# Survey of Debye temperature and longitudinal speed of sound in crystals that contain cobalt

For 14 crystals that contain cobalt, the Debye temperature and longitudinal speed of sound were calculated with EAM in LAMMPS 22 Jul 2025. The results follow.

| crystal | elastic Debye temperature (K) | longitudinal speed of sound (km/s) |
|---|---|---|
| Fe2CoNi (P3m1) | 333 | 4.8 |
| Co3NiCu4 (Pm) | 398 | 5.1 |
| CoNiCu (I4mm) | 419 | 5.3 |
| Co3Ni4Ag (P2/m) | 358 | 4.9 |
| CoCu (Cmmm) | 388 | 5.0 |
| CoNiPdPt (Pmmm) | 300 | 4.6 |
| Ta4Co2WMo (P4/mmm) | 251 | 4.0 |
| Co2PdPt (Cmmm) | 317 | 4.8 |
| CoNiPt (Imm2) | 291 | 4.4 |
| Co3Ni2Pt (I4_1/amd) | 342 | 4.8 |
| FeCo2Pd (Pmmm) | 332 | 5.0 |
| CoMo3 (P4/mmm) | 431 | 5.9 |
| Fe3Co2Ni7 (Pmm2) | 411 | 5.3 |
| CoCuPdPt (Pmmm) | 293 | 4.5 |

A higher longitudinal speed of sound generally goes with a higher Debye temperature. Compare FeCo2Pd and Co3Ni2Pt. The longitudinal speed of sound is higher for FeCo2Pd (5.0 km/s) than for Co3Ni2Pt (4.8 km/s), while the Debye temperature is lower for FeCo2Pd (332 K) than for Co3Ni2Pt (342 K).